**Effective electron mass and band gap of crystals of four elements**

Calculated with TPSS in VASP 6.6.1, the effective electron mass and band gap of 9 crystals of four elements are summarized in the following table.

```
crystal,structure,electron mass (mₑ),band gap (eV)
Y4Ti3SnO14,R-3m,1.6,3.1
Al2In4As3P3,Cm,0.1,0.7
KLaHf2O6,Amm2,0.6,3.6
Na2Mg2SbP,P4mm,0.2,0.9
AlGaIn2O6,P-6m2,0.2,1.8
Sr3Zr2SnO9,P4/mmm,0.4,2.9
HfSi2GeO8,P3,0.7,4.8
KLaTi2O6,Amm2,0.6,1.9
MgZnCd8Se10,Pm,0.1,0.9
```

Across the table, effective electron mass and band gap broadly rise together. For Y4Ti3SnO14 and KLaHf2O6, the trend does not hold: the effective electron mass is 1.6 mₑ for Y4Ti3SnO14 and 0.6 mₑ for KLaHf2O6, whereas the band gap is 3.1 eV and 3.6 eV, respectively, so the band gap of Y4Ti3SnO14 is smaller. Separating the 6 crystals that contain oxygen from the rest gives mean band gaps of 3.0 eV and 0.8 eV, respectively. Among the crystals listed, the largest band gap is found for HfSi2GeO8, at 4.8 eV, while Al2In4As3P3 has the smallest, at 0.7 eV.